## Fermi velocity, elastic constant C11 and Young's modulus of crystals of the Cu3Au type from calculation

We calculated the Fermi velocity, elastic constant C11 and Young's modulus of 12 crystals of the Cu3Au type using r2SCAN as implemented in VASP 6.6.1, and the results are collected in the following table. The column of mean atomic masses is derived from the formulas and is not a result of the calculations.

```
crystal,mean Fermi velocity (×10⁵ m/s),C11 (GPa),mean atomic mass (u),Young's modulus (GPa)
TaRu3,5.1,418,121.0,356
LaIn3,6.2,93,120.8,78
La3Mg,3.8,52,110.3,49
YIn3,7.6,97,108.3,73
ZrPd3,2.6,276,102.6,218
Cu3Pt,6.0,235,96.4,161
Ni3Au,2.6,260,93.3,191
Zr3Ga,3.6,155,85.8,145
Mn3Sn,3.3,95,70.9,103
Fe3Ge,5.3,213,60.0,190
Co3Ni,3.7,260,58.9,239
TiNi3,2.1,315,56.0,272
```

- Of all entries, TaRu3 shows the highest elastic constant C11, 418 GPa, and La3Mg the lowest, 52 GPa.
- Across the table, the elastic constant C11 generally follows the Young's modulus: where the Young's modulus is higher, the elastic constant C11 is usually higher too.
- This trend does not hold for every pair, however. Of LaIn3 and YIn3, LaIn3 has the higher Young's modulus (78 GPa against 73 GPa), yet its elastic constant C11 (93 GPa) is lower than that of YIn3 (97 GPa).
- The 3 crystals that contain nickel have a mean elastic constant C11 of 278 GPa, while the remaining ones average 182 GPa.